We calculate the maximum atomic spin moment and change in volume per atom of 8 point defects in crystals that contain carbon with PBE, using GPAW, and collect the results in the table below.

```
crystal	crystal structure	defect	max. spin moment of an atom (μB)	change in volume (%)
In2CS	R3m	Ti-doped, cell of 28 atoms	0.5	-1.16
Rb2PdC2	P-3m1	P-doped, −0.75% biaxial strain in the (0001) plane, cell of 30 atoms	0.1	1.87
ZrTa4C5	R-3m	Mn-doped, cell of 40 atoms	2.5	-1.28
NaLiC2	Imm2	Be-doped, cell of 32 atoms	0.1	2.03
VSiC2	P3m1	Ga-doped, cell of 36 atoms	0.7	1.16
Ti3Al2Mo3C4	P3m1	16.7% Mn	1.8	-1.11
HfSiC2	R3m	7.14% P, +2.25% biaxial strain in the (0001) plane	0.0	2.35
TiSiC2	P3m1	6.25% B	0.2	1.21
```

The change in volume per atom ranges from −1.28 % for Mn-doped ZrTa4C5 to 2.35 % for HfSiC2 with 7.14% P. The data show a broad trend in which the change in volume per atom is smaller where the maximum atomic spin moment is larger. Compared with Ti-doped In2CS, Ga-doped VSiC2 has a larger maximum atomic spin moment (0.7 μB against 0.5 μB) but a larger change in volume per atom (1.16 % against −1.16 %), contrary to the trend. For the 3 crystals that contain silicon, we find a mean change in volume per atom of 1.57 %. The remaining crystals average 0.07 %.